Calculated density and mean nearest-neighbour distance for crystals of space group I4/mmm that contain sulfur

For 11 crystals of space group I4/mmm that contain sulfur I have put together the density and mean nearest-neighbour distance below. None of these numbers are measured. They come from PET-OMat-S calculations run in UPET. The mean atomic mass is fixed by the formula, so it is not something the calculations produced.

```
crystal     density (g/cm³)  mean nearest-neighbour distance (Å)  mean atomic mass (u)
Sn3Te2S               5.876                                 2.99                107.23
Pb4TeSe2S             7.744                                 3.05                143.30
Mg3SeS2               3.168                                 2.60                 36.00
Zr2Pb3S7              5.570                                 2.63                 85.71
Sr3Rh2S7              4.404                                 2.56                 57.76
Pb3SeS2               7.532                                 3.00                127.45
Mg2Sn2PbS5            4.707                                 2.64                 65.35
CdCu2S2               5.902                                 2.52                 60.72
Nd2CuS4               5.333                                 2.54                 68.61
CaGe4S5               3.872                                 2.62                 49.09
Pb5Se4S               7.803                                 3.06                138.39
```

The density ranges from 3.168 g/cm³ for Mg3SeS2 up to 7.803 g/cm³ for Pb5Se4S. On the whole, the mean atomic mass goes up with the density: where the density is higher, the mean atomic mass is mostly higher too. An example that does not fit is CdCu2S2, whose density of 5.902 g/cm³ is higher than the 5.570 g/cm³ of Zr2Pb3S7, while its mean atomic mass, at 60.72 u, is lower than the 85.71 u of Zr2Pb3S7. Although the atoms of Zr2Pb3S7 are heavier than those of CdCu2S2, Zr2Pb3S7 is less dense. Each atom takes up more room, 25.6 Å³ against 17.1 Å³, and because density is mean atomic mass divided by volume per atom, that difference outweighs the larger mass.